Table: density of states near the Fermi level and mean nearest-neighbour distance for films with (10-11) faces

This page gives calculated density of states near the Fermi level and mean nearest-neighbour distance for 9 films with (10-11) faces. The calculations were done in the unnamed plane-wave code at the r2SCAN level.

| crystal | crystal structure | film | DOS within 0.2 eV of the Fermi level (states/eV per atom) | mean nearest-neighbour distance (Å) |
|---|---|---|---|---|
| Ti(10-11) | P6/mmm | 6.8 Å | 1.6 | 2.66 |
| Os(10-11) | hcp | 12.5 Å | 0.8 | 2.62 |
| Ir3W(10-11) | P6_3/mmc | 12.9 Å | 0.7 | 2.65 |
| Ta18Al19Si2(10-11) | – | 13 Å, Si at the surface | 0.6 | 2.62 |
| ZrO(10-11) | P-62m | 5.2 Å | 0.5 | 2.10 |
| Mo2O3(10-11) | – | 10 Å, O at the surface | 0.3 | 1.99 |
| Ag3Au2(10-11) | R-3m | 9.9 Å | 0.3 | 2.83 |
| Ag(10-11) | P6_3/mmc | 4.2 Å | 0.3 | 2.83 |
| NbB2(10-11) | P6/mmm | 4.2 Å | 0.3 | 1.91 |

Sorting by mean nearest-neighbour distance does not bring the density of states near the Fermi level into any recognisable order. With a mean nearest-neighbour distance of 2.66 Å for Ti(10-11) and 2.65 Å for Ir3W(10-11), the two are almost equal there, yet the density of states near the Fermi level is 1.6 states/eV per atom against 0.7 states/eV per atom.